## Computed formation energy and minimum direct gap for crystals that contain lithium

Here we collect the formation energy and minimum direct gap of 6 crystals that contain lithium. Every value was calculated with PBE, using VASP 6.6.1.

```
crystal           formation energy (eV/atom)  minimum direct gap (eV)
CaLiInF6 (P-31c)                     -3.0892                     5.44
LiPbOF (P4/nmm)                      -1.6813                     2.65
NaLiSi2 (C2/c)                        0.2458                     0.89
Li2TaOF5 (P3_1)                      -3.0727                     4.81
NaLiTa2O6 (Cmmm)                     -2.6451                     2.79
CsLiS2 (P3m1)                        -0.7199                     1.25
```

Looking down the minimum direct gap column, the largest value belongs to CaLiInF6 (5.44 eV) and the smallest to NaLiSi2 (0.89 eV). Here the formation energy and the minimum direct gap put the crystals in opposite orders, from first to last. The mean minimum direct gap is 4.30 eV among the 3 crystals that contain fluorine, compared with 1.64 eV among the rest.